Density of states near the Fermi level and work function across a set of films that contain arsenic

For this exercise we calculated the density of states near the Fermi level and work function of 8 films that contain arsenic with r2SCAN, using VASP, and collected the results in the table.

```
crystal           crystal structure    film  DOS within 0.2 eV of the Fermi level (states/eV per atom)  work function (eV)
SrAl2GaAs(11-20)               P3m1   6.4 Å                                                      0.303               3.762
NiAs2(100)                     Pnnm   4.7 Å                                                      0.603               4.927
GaNiPdAs(100)                Pmn2_1   5.2 Å                                                      0.577               4.587
MoAs2(110)                     C2/m   6.1 Å                                                      0.678               4.801
Nb2AsP(010)                    Imm2   8.5 Å                                                      0.653               4.616
TaSiAs(100)                  P4/nmm   7.0 Å                                                      0.584               4.487
BaHfAs2(11-20)                 R-3m  10.0 Å                                                      0.151               3.333
CdSnAs2(11-20)                 R-3m   8.0 Å                                                      0.417               4.789
```

In most cases, the crystal with the larger work function also has the higher density of states near the Fermi level. The tendency does not hold for CdSnAs2(11-20) and TaSiAs(100). The work function of CdSnAs2(11-20) is larger, 4.789 eV against 4.487 eV, but its density of states near the Fermi level, 0.417 states/eV per atom, is lower than that of TaSiAs(100), 0.584 states/eV per atom.